# Results for crystals that contain silicon: volume per atom and density

I ran PBE calculations in VASP for 15 crystals that contain silicon, and the table gives their volume per atom and density. The mean atomic mass column is derived from the formulas, not from the calculations.

```
crystal            mean atomic mass (u)  volume per atom (Å³)  density (g/cm³)
LuRu2Si2 (I4/mmm)                 86.66                 16.39              8.8
Mo3Si (Im-3m)                     78.98                 17.07              7.7
TaSi3 (P4/mmm)                    66.30                 14.96              7.4
Nb2SiO (P-3m1)                    57.47                 14.76              6.5
LuSi2Ge3 (R32)                    74.84                 20.94              5.9
Mo3Si4 (Pm-3m)                    57.17                 17.30              5.5
Co2Si (Cmmm)                      48.65                 14.96              5.4
Zr3Si2 (P-3m1)                    65.97                 20.94              5.2
Y2Si2F (P4/mmm)                   50.60                 20.50              4.1
Si6Sn (P6/m)                      41.03                 17.27              3.9
Si2As (P4/mbm)                    43.70                 18.75              3.9
SrSi (CsCl type)                  57.85                 27.63              3.5
Si2P (Pa-3)                       29.05                 16.73              2.9
MgSi3N (P4mm)                     24.51                 14.31              2.8
Si3S2 (P-6m2)                     29.68                 17.61              2.8
```

The largest volume per atom in the table belongs to SrSi (27.63 Å³), the smallest to MgSi3N (14.31 Å³). Across the table, the density and the volume per atom vary without a clear pattern between them. Throughout this workflow, density means mean atomic mass divided by volume per atom. In units of u and Å³ this ratio is multiplied by 1.6605 to give g/cm³.